## Maximum atomic spin moment and maximum gap near the Fermi level of point defects in crystals that contain fluorine

I calculated the maximum atomic spin moment and maximum gap near the Fermi level of 14 point defects in crystals that contain fluorine with r2SCAN. The program used was VASP 6.6.1. The results are collected in the table.

| crystal | crystal structure | defect | max. spin moment of an atom (μB) | max. gap near the Fermi level (eV) |
|---|---|---|---|---|
| SrClF | P4/nmm | 12.5% O | 0.69 | 4.5 |
| MnF2 | P4_2/mnm | F vacancy, cell of 23 atoms | 4.67 | 1.1 |
| Cs2NaYF6 | Fm-3m | 16.7% S | 0.55 | 4.3 |
| LaOF | R-3m | Cu interstitial, cell of 25 atoms | 0.27 | 2.1 |
| Sr3AlO4F | I4/mcm | K-doped, cell of 36 atoms | 0.08 | 4.9 |
| KNiF3 | cubic perovskite | Ni vacancy, cell of 39 atoms | 1.71 | 1.7 |
| K2GeF6 | P-3m1 | F interstitial, cell of 28 atoms | 0.64 | 4.5 |
| ZrZnF6 | Fm-3m | 4.17% O | 0.75 | 5.5 |
| CrF3 | R-3c | Fe-doped, cell of 32 atoms | 4.29 | 1.1 |
| BaIF | P4/nmm | 12.5% S | 0.52 | 3.2 |
| LiAsF6 | R-3 | Sn-doped, cell of 32 atoms | 0.13 | 6.4 |
| LiF | rock salt | Li vacancy, cell of 53 atoms | 0.09 | 10.4 |
| BaSr3F8 | Pm-3m | F vacancy, cell of 23 atoms | 0.03 | 5.5 |
| RbNaF2 | R-3m | F vacancy, cell of 27 atoms | 0.03 | 5.2 |

Most crystals with a larger maximum gap near the Fermi level show a smaller maximum atomic spin moment. This does not have to hold for every pair. The trend does not hold for ZrZnF6 with 4.17% O and the Cu interstitial in LaOF. ZrZnF6 with 4.17% O has a maximum gap near the Fermi level of 5.5 eV, while the Cu interstitial in LaOF has 2.1 eV. However, ZrZnF6 with 4.17% O has a maximum atomic spin moment of 0.75 μB, which is larger than the 0.27 μB of the Cu interstitial in LaOF. The tendency also fails for Sn-doped LiAsF6 and the F vacancy in RbNaF2. Sn-doped LiAsF6 has a maximum gap near the Fermi level of 6.4 eV, while the F vacancy in RbNaF2 has 5.2 eV. So Sn-doped LiAsF6 has the larger maximum gap near the Fermi level. Its maximum atomic spin moment is larger, though, with 0.13 μB against 0.03 μB for the F vacancy in RbNaF2.